We ran PBE in SIESTA on 17 crystals of space group Cmcm. What came out is the mean nearest-neighbour distance and density you see in the table. Everything is calculated except the mean atomic mass. That one you read off the formula.

```
crystal,mean nearest-neighbour distance (Å),density (g/cm³),mean atomic mass (u)
CsKCl2,3.1430,2.82,60.7
ZnIn2Ge,2.7866,6.57,91.9
NiAgAu2Sn2,2.7553,11.15,133.0
MgCrO4,1.7315,3.05,23.4
CrNiO4,1.7202,4.12,29.1
CsYCdTe3,3.0760,5.12,119.5
Pd3Mo2,2.7501,11.17,102.2
Mg2ZnGe,2.6585,4.06,46.7
SrZrO3,2.2129,5.29,45.4
CdSn2O5,2.1056,5.91,53.7
NiCuAg,2.5766,9.38,76.7
CsYCdSe3,2.8721,4.84,95.2
MnAl6,2.5073,3.35,31.0
BaFe2S3,2.3525,4.74,57.5
CaSn,3.1190,4.28,79.4
NaHO,1.4364,1.98,13.3
CsAuSe,2.8877,5.92,136.3
```

Now compare the mean nearest-neighbour distance with the mean atomic mass. A larger mean nearest-neighbour distance mostly comes with a higher mean atomic mass. But look at CsKCl2 and NiAgAu2Sn2. CsKCl2 has the larger mean nearest-neighbour distance, 3.1430 Å against 2.7553 Å. Yet its mean atomic mass is lower: 60.7 u against 133.0 u. For the mean nearest-neighbour distance, the two ends are CsKCl2 at 3.1430 Å and NaHO at 1.4364 Å.